Calculated volume per atom and elastic constant C12 for crystals that contain oxygen

For 6 crystals that contain oxygen, the table gives the volume per atom and elastic constant C12 as calculated with TPSS in VASP. Mean atomic masses come straight from the formula, not from the calculations.

| crystal | structure | volume per atom (Å³) | mean atomic mass (u) | C12 (GPa) |
|---|---|---|---|---|
| HfPbO3 | cubic perovskite | 14.06 | 86.74 | 89 |
| SnPbO3 | cubic perovskite | 13.64 | 74.78 | 97 |
| PbZrO3 | cubic perovskite | 14.43 | 69.28 | 87 |
| PbTiO3 | cubic perovskite | 12.23 | 60.61 | 119 |
| WO3 | ReO3 type | 14.05 | 57.96 | 46 |
| MgO | rock salt | 9.46 | 20.15 | 90 |

The elastic constant C12 ranges from 46 GPa for WO3 to 119 GPa for PbTiO3. A larger volume per atom mostly goes with a lower elastic constant C12 in this table. Compare HfPbO3 with WO3. The volume per atom of HfPbO3 is larger (14.06 Å³ against 14.05 Å³), while its elastic constant C12 is higher (89 GPa against 46 GPa). The volume per atom of HfPbO3 (14.06 Å³) is close to that of WO3 (14.05 Å³). Their elastic constant C12, however, differs clearly: 89 GPa for HfPbO3, 46 GPa for WO3.